Elastic constant C44, elastic constant C13 and volume per atom across crystals that contain tungsten

Below are 9 crystals that contain tungsten with their elastic constant C44, elastic constant C13 and volume per atom, calculated with HSE06 using the unnamed plane-wave code.

```
crystal   structure  C44 (GPa)  C13 (GPa)  volume per atom (Å³)
WSi2         I4/mmm     227.27         99                13.361
WMo3N4        P-3m1     257.86        229                 9.808
Al2W3Mo3        R32     166.23        177                15.081
TaW2Mo3      P4/mmm     118.34        171                15.910
WGe2         I4/mmm     181.24         94                14.941
NbWMo2       P4/mmm      97.69        157                15.993
AlCu2W       P4/mmm     154.40        151                13.200
NbAl10W        P312     103.91         61                15.604
Ta3WN4        P-6m2     215.50        187                10.498
```

On the whole, the volume per atom drops as the elastic constant C44 rises, though not in every case. WGe2 and AlCu2W run the other way. The elastic constant C44 of WGe2, at 181.24 GPa, is higher than the 154.40 GPa of AlCu2W, yet the volume per atom of WGe2 is larger, at 14.941 Å³ against 13.200 Å³.